**Density of states near the Fermi level, lattice parameter a and formation energy calculated for crystals of space group Pm-3**

Calculated values of the density of states near the Fermi level, lattice parameter a and formation energy are reported for 20 crystals of space group Pm-3. VASP was used throughout, with PBE as the method. The mean atomic mass was obtained from the formula and not from the calculations.

| crystal | DOS within 0.2 eV of the Fermi level (states/eV per atom) | a (Å) | formation energy (eV/atom) | mean atomic mass (u) |
|---|---|---|---|---|
| Ta6AlSi | 1.271 | 5.165 | -0.180 | 142.6 |
| PtIrMo6 | 1.270 | 5.001 | -0.097 | 120.4 |
| V6AlAs | 1.474 | 4.773 | -0.300 | 50.9 |
| GaMo6Sb | 0.517 | 5.043 | -0.031 | 95.9 |
| V6AlP | 1.357 | 4.716 | -0.385 | 45.5 |
| V6SnSb | 0.966 | 4.948 | -0.147 | 68.3 |
| Lu6InAu | 1.121 | 5.921 | -0.196 | 170.2 |
| AuIrMo6 | 1.076 | 5.023 | 0.034 | 120.6 |
| Nb6AuPt | 1.225 | 5.207 | -0.268 | 118.7 |
| AlMo6Si | 0.515 | 4.939 | -0.284 | 78.8 |
| V6NiCu | 1.472 | 4.691 | -0.053 | 53.5 |
| Cr6AlSi | 0.733 | 4.551 | -0.209 | 45.9 |
| GaMo6P | 0.443 | 4.917 | -0.183 | 84.5 |
| V6CoNi | 1.097 | 4.658 | -0.179 | 52.9 |
| Mo6SnPb | 0.620 | 5.150 | 0.257 | 112.7 |
| AlInMo6 | 0.505 | 5.047 | -0.019 | 89.7 |
| AlPtW6 | 0.432 | 5.021 | -0.054 | 165.6 |
| Ti6GaPb | 1.430 | 5.194 | -0.166 | 70.5 |
| V6AlSb | 1.526 | 4.878 | -0.168 | 56.8 |
| V6FeGe | 0.965 | 4.704 | -0.242 | 54.3 |

Among the crystals considered, Lu6InAu has the largest lattice parameter a, at 5.921 Å, while the smallest lattice parameter a, 4.551 Å, is obtained for Cr6AlSi. A higher mean atomic mass is generally accompanied by a larger lattice parameter a, although the trend is not strict. This tendency does not hold for PtIrMo6 and Ti6GaPb. Although PtIrMo6 has the higher mean atomic mass of the two (120.4 u against 70.5 u), its lattice parameter a, 5.001 Å, is smaller than that of Ti6GaPb, 5.194 Å. A mean lattice parameter a of 5.384 Å is obtained for the 3 crystals that contain gold, and one of 4.906 Å for the remaining crystals. For V6AlP 4.716 Å, V6AlAs 4.773 Å, V6AlSb 4.878 Å, where one element is replaced by the next heavier member of its group, the lattice parameter a becomes larger at each step.